**Crystals of space group Pm-3m: calculated Debye temperature, Drude plasma energy and density**

We calculate the Debye temperature, Drude plasma energy and density of 7 crystals of space group Pm-3m with PBEsol in the unnamed plane-wave code, and the table below gives the results.

| crystal | elastic Debye temperature (K) | Drude plasma energy (eV) | density (g/cm³) |
|---|---|---|---|
| La3ScO | 261 | 4.2 | 6.2 |
| La3GaO | 268 | 4.2 | 6.9 |
| YSc3N | 303 | 4.1 | 4.1 |
| La3InO | 265 | 3.9 | 7.2 |
| Sc3GaO | 529 | 3.7 | 4.6 |
| Y3ScO | 295 | 3.3 | 4.9 |
| Y3CuN | 330 | 3.3 | 5.6 |

As a tendency, the table pairs a higher Debye temperature with a lower density. The tendency does not hold for La3GaO and La3ScO. Although La3GaO has the higher Debye temperature of the two, 268 K against 261 K, its density of 6.9 g/cm³ is higher than the 6.2 g/cm³ of La3ScO.